Mean nearest-neighbour distance, effective electron mass, density and minimum direct gap of crystals of space group Pm

The table contains 21 crystals of space group Pm. For each crystal it shows the mean nearest-neighbour distance, effective electron mass, density and minimum direct gap, calculated with PBEsol in VASP 6.6.1.

| crystal | mean nearest-neighbour distance (Å) | electron mass (mₑ) | density (g/cm³) | minimum direct gap (eV) |
|---|---|---|---|---|
| In6AsP5 | 2.5498 | 0.03 | 4.920 | 0.36 |
| ScIn3N4 | 2.1241 | 0.14 | 6.097 | 0.71 |
| Ga5In3P8 | 2.3868 | 0.13 | 4.449 | 1.05 |
| Mg2BeCd2HgTe6 | 2.6720 | 0.11 | 5.451 | 1.08 |
| Si5SnC6 | 1.8979 | 0.29 | 4.098 | 1.09 |
| YInN2 | 2.3412 | 0.15 | 7.165 | 1.10 |
| Al8As5P3 | 2.4066 | 0.31 | 3.229 | 1.24 |
| Si3Sn3N8 | 1.8180 | 0.29 | 4.954 | 1.43 |
| Mg3Zn5Te8 | 2.6577 | 0.11 | 4.931 | 1.48 |
| ZrSi2GeO8 | 1.8399 | 0.67 | 5.106 | 1.53 |
| TiSi2SnO8 | 1.8452 | 1.10 | 5.098 | 1.59 |
| Mg6TeSe3S2 | 2.5148 | 0.20 | 3.067 | 1.70 |
| HfSiSn2O8 | 1.9423 | 0.31 | 7.105 | 1.90 |
| TaNbAs2O8 | 1.9050 | 1.48 | 6.017 | 1.94 |
| Si2Ge3SnN8 | 1.7980 | 0.31 | 4.837 | 2.15 |
| ScAl3B4N8 | 1.6447 | 1.22 | 3.358 | 2.27 |
| NaLiLa2Sn4O12 | 2.1079 | 0.44 | 6.314 | 2.32 |
| K2GeSnCl6 | 2.5869 | 1.29 | 2.725 | 2.84 |
| YBiH2O4 | 1.6368 | 0.52 | 6.510 | 3.12 |
| Li2H2SO | 1.4219 | 0.77 | 1.656 | 3.44 |
| LaLuY2O6 | 2.2479 | 1.10 | 7.092 | 4.08 |

Among these crystals, the minimum direct gap ranges from 0.36 eV for In6AsP5 to 4.08 eV for LaLuY2O6. As a rule of thumb for this table, the larger the minimum direct gap, the larger the effective electron mass. Not every pair of crystals follows it. Compare YBiH2O4 and TaNbAs2O8. YBiH2O4 has the larger minimum direct gap, 3.12 eV against 1.94 eV. Its effective electron mass, however, is smaller: 0.52 mₑ against 1.48 mₑ. Averaged over the 4 crystals that contain indium, the minimum direct gap is 0.81 eV. Averaged over the rest, it is 2.07 eV.